For 12 crystals that contain zinc, the table gives band gaps. The values come from r2SCAN+rVV10 calculations that I run in VASP 6.6.1. I relaxed the crystal structures beforehand with r2SCAN, a different method from the one behind these values. I include the mean atomic mass for comparison, but it comes straight from the formula, not from the calculations.

```
crystal      structure  mean atomic mass (u)  band gap (eV)
ZnSnN2            P3m1                    53          0.000
Zn3Ag3Sn2           Pm                    95          0.000
ZnRu2Ge         P4/mmm                    85          0.000
ZnIn2SnO6        P-6m2                    51          0.000
Zn2SeS          P4/nmm                    60          0.000
ZnGa2Te4           I-4                   102          1.443
Mg2Zn2CdSe5      I-4m2                    69          1.931
Mg2ZnO3       P6_3/mmc                    27          2.689
ZnS             P6_3mc                    49          2.698
ZnS                R3m                    49          2.708
ZnGa2S4            I-4                    48          2.904
ZnAlGaS4           I-4                    41          3.479
```

The mean band gap is 0.000 eV among the crystals that contain tin (there are 3) and 1.984 eV among the others. Crystals with a higher mean atomic mass mostly have a smaller band gap, though not without exception. Against this tendency, ZnGa2Te4 has a higher mean atomic mass than ZnSnN2 (102 u against 53 u) and yet a larger band gap (1.443 eV against 0.000 eV).